Below, the table shows the formation energy and mean nearest-neighbour distance of 10 crystals that contain hafnium, as we calculate them with PBEsol in VASP 6.6.1. The column for mean atomic mass needs no calculation, since the formula alone determines it.

| crystal | structure | formation energy (eV/atom) | mean atomic mass (u) | mean nearest-neighbour distance (Å) |
|---|---|---|---|---|
| Y2HfSiO7 | Cm | −3.4474 | 45 | 1.851 |
| SrHf2PbS6 | Amm2 | −1.4542 | 84 | 2.571 |
| Ba4ZrHfTi2O12 | I4/mmm | −3.3524 | 55 | 2.176 |
| HfPt6Si6 | P6/mmm | −0.4447 | 117 | 2.492 |
| ZrHf2MoN4 | P-6m2 | −1.2958 | 75 | 2.236 |
| HfMoCN | Pm | −0.6886 | 75 | 2.082 |
| Hf2SiO | R-3m | −1.3509 | 100 | 2.385 |
| Hf2GeSnO8 | Pmmm | −2.6552 | 56 | 1.974 |
| Hf3TaC4 | P4/mmm | −0.9634 | 96 | 2.253 |
| HfTi2MoO8 | Imm2 | −2.9148 | 42 | 1.969 |

- The mean atomic mass and the mean nearest-neighbour distance mostly rise together: a higher mean atomic mass usually comes with a larger mean nearest-neighbour distance.
- Hf2SiO does not follow this trend. Its mean atomic mass is higher than that of SrHf2PbS6 (100 u against 84 u), but its mean nearest-neighbour distance is smaller (2.385 Å against 2.571 Å).
- The mean nearest-neighbour distance ranges from 1.851 Å for Y2HfSiO7 up to 2.571 Å for SrHf2PbS6.